## Calculated density of states near the Fermi level and maximum atomic spin moment: films with (110) faces

The table lists density of states near the Fermi level and maximum atomic spin moment for 6 films with (110) faces. All values were calculated with PW91 in FLEUR. The structures used here come from an earlier relaxation with PBEsol.

\begin{tabular}{lrrrr}
\hline
crystal & crystal structure & film & DOS within 0.2 eV of the Fermi level (states/eV per atom) & max. spin moment of an atom (μB) \\
\hline
FeRh(110) & CsCl type & 4.2 Å & 0.84 & 3.227 \\
Fe2PdPt(110) & Pmmm & 8.7 Å & 0.89 & 3.042 \\
FeNi(110) & P4/mmm & 8.7 Å & 0.86 & 2.911 \\
Fe2CoNi(110) & P4/mmm & 8.1 Å & 0.79 & 2.898 \\
FeCo(110) & CsCl type & 11.9 Å & 0.67 & 2.854 \\
ZrCrN2(110) & P4/mmm & 8.8 Å & 0.33 & 2.634 \\
\hline
\end{tabular}

Crystals with a larger maximum atomic spin moment mostly have a higher density of states near the Fermi level as well. The rule has exceptions. The tendency fails for FeRh(110) and Fe2PdPt(110). The maximum atomic spin moment is 3.227 μB for FeRh(110) and 3.042 μB for Fe2PdPt(110). The density of states near the Fermi level is 0.84 states/eV per atom for FeRh(110) and 0.89 states/eV per atom for Fe2PdPt(110), so that of FeRh(110) is lower. The density of states near the Fermi level is highest for Fe2PdPt(110) (0.89 states/eV per atom). It is lowest for ZrCrN2(110) (0.33 states/eV per atom).